# Computed volume per atom, density and formation energy for crystals that contain tantalum

For 16 crystals that contain tantalum, we calculate the volume per atom, density and formation energy with PBEsol, running the calculations in GPAW, and collect the results in the table below. The mean atomic mass is simple arithmetic on the formula, not an output of the calculations.

```
crystal             structure  volume per atom (Å³)  mean atomic mass (u)  density (g/cm³)  formation energy (eV/atom)
TaNbAl10                 P312                16.043                 45.31              4.7                     −0.1850
CaTaO3       cubic perovskite                12.687                 53.80              7.0                     −2.8314
TiTaZnSi                 Fmmm                14.828                 80.57              9.0                     −0.3159
BaTaS3               P6_3/mmc                22.578                 82.89              6.1                     −1.5673
Hf4TaNb2C7                 Cm                11.669                 83.20             11.8                     −0.8766
ZrHf2TaN4               I-4m2                11.245                 85.65             12.6                     −1.7012
Ta3Co3SiGe2               P-6                13.570                 99.22             12.1                     −0.4978
TaCo2Rh                P4/mmm                12.587                100.43             13.2                     −0.3641
TaW3Mo2B2P2                Pm                12.837                100.79             13.0                     −0.3473
Ta8C5                    R-3m                12.910                115.97             14.9                     −0.6159
Ta2Ru9W                P4/mmm                14.173                121.28             14.2                     −0.1297
Ta4GaTe4Se4             F-43m                24.468                124.60              8.5                     −0.5994
LiTa3                   Pm-3n                16.767                137.45             13.6                      0.4597
Ta3Cu              Cu3Au type                16.289                151.60             15.5                      0.1594
TaW                      Cmmm                16.521                182.39             18.3                     −0.0612
Ta3Pt5W2               P4/mmm                15.589                188.59             20.1                     −0.4489
```

Ta3Pt5W2 has the highest density in the table, 20.1 g/cm³, while TaNbAl10 has the lowest, 4.7 g/cm³. Crystals with a higher density mostly have a higher mean atomic mass as well. The trend does not hold for ZrHf2TaN4 and Ta4GaTe4Se4. The density of ZrHf2TaN4 (12.6 g/cm³) exceeds that of Ta4GaTe4Se4 (8.5 g/cm³), while the mean atomic mass of ZrHf2TaN4 (85.65 u) is lower than the 124.60 u of Ta4GaTe4Se4. Although its atoms are heavier, Ta4GaTe4Se4 is less dense than ZrHf2TaN4. Density equals mean atomic mass over volume per atom, and each atom of Ta4GaTe4Se4 occupies 24.468 Å³, compared with 11.245 Å³ in ZrHf2TaN4. That extra room explains the difference. The mean density reaches 16.4 g/cm³ in the 4 crystals that contain tungsten and 10.8 g/cm³ in the remaining crystals.